Ionisation energy and minimum direct gap in films that contain scandium

The following table gives ionisation energy and minimum direct gap for 13 films that contain scandium. Each value is a calculated one. The method is PBE, and the program is CP2K. The crystal structures had been relaxed with PBEsol before these calculations.

| crystal | crystal structure | film | ionisation energy (eV) | minimum direct gap (eV) |
|---|---|---|---|---|
| YSc2N3(110) | I4/mmm | 4.6 Å | 2.9 | 0.4 |
| Y2Sc3N5(010) | Immm | 4.7 Å | 3.0 | 0.5 |
| Sc3AlN4(11-20) | R-3m | 7.8 Å | 3.3 | 0.3 |
| Y2ScGaN4(11-20) | R3m | 6.6 Å | 3.3 | 1.4 |
| YScAl2N4(11-20) | R-3m | 4.7 Å | 3.5 | 0.4 |
| Sc2AlGaN4(110) | P4/mmm | 8.7 Å | 3.7 | 0.5 |
| CuScO2(11-20) | P6_3/mmc | 6.4 Å | 4.3 | 2.2 |
| ScGe2SbTe5(010) | Cm | 8.9 Å | 4.7 | 0.4 |
| ScAl2InN4(11-20) | P3m1 | 8.3 Å | 4.8 | 1.5 |
| Sc5Al5In10As4N16(010) | – | 8 Å, As at the surface | 5.5 | 1.1 |
| Sc2TeSe2(100) | I-4m2 | 4.1 Å | 5.6 | 1.3 |
| Sc2TiSiO7(010) | Cm | 13.0 Å | 6.2 | 3.8 |
| ScAlO3(11-20) | R3c | 5.1 Å | 6.6 | 3.6 |

Of all crystals here, Sc2TiSiO7(010) has the largest minimum direct gap, with 3.8 eV. At the other end is Sc3AlN4(11-20), with 0.3 eV. The ionisation energy and the minimum direct gap tend to rise together. A higher ionisation energy usually goes with a larger minimum direct gap. An exception is ScGe2SbTe5(010). Its ionisation energy of 4.7 eV is higher than the 3.3 eV of Y2ScGaN4(11-20). Its minimum direct gap of 0.4 eV is smaller than the 1.4 eV of Y2ScGaN4(11-20).